Here are the minimum direct gaps of 10 crystals that contain aluminium, as obtained from evGW0@r2SCAN calculations with VASP. Before these calculations, the structures had been relaxed with HSE06. The mean atomic mass is not a calculated result. It follows directly from the chemical formula. Calculations of this kind do not show whether all of these crystals can be made, and some of them exist only on paper.

| crystal | structure | minimum direct gap (eV) | mean atomic mass (u) |
|---|---|---|---|
| La2ScAlO6 | C2/m | 5.983 | 45 |
| AlGa2N3 | P3m1 | 4.201 | 35 |
| AlAgS2 | I-42d | 3.425 | 50 |
| GaAlP2 | P3m1 | 2.659 | 40 |
| AlGa4InN6 | Cmmm | 2.480 | 42 |
| AlGaAsP | Pmm2 | 2.349 | 51 |
| Al2CuAsS2 | I-4m2 | 1.786 | 43 |
| Al2Ru | Fddd | 1.563 | 52 |
| AlInAs2 | P3m1 | 1.552 | 73 |
| Al2CuAsTe2 | I-4m2 | 1.545 | 75 |

Of all entries, La2ScAlO6 has the largest minimum direct gap (5.983 eV), while the minimum direct gap of Al2CuAsTe2 is smallest (1.545 eV). There is a tendency for the mean atomic mass to be lower where the minimum direct gap is larger.

Compare La2ScAlO6 with GaAlP2: at 5.983 eV against 2.659 eV, the minimum direct gap of La2ScAlO6 is larger, while its mean atomic mass of 45 u is higher than the 40 u of GaAlP2. A further exception is AlAgS2 compared with AlGa4InN6. Its minimum direct gap is larger (3.425 eV vs. 2.480 eV), while its mean atomic mass is higher (50 u vs. 42 u). For the 4 crystals that contain arsenic, the mean minimum direct gap comes to 1.808 eV, compared with 3.385 eV for all other entries. Compare Al2Ru and AlInAs2: almost equal in minimum direct gap (1.563 eV vs. 1.552 eV), yet the mean atomic mass differs clearly (52 u vs. 73 u).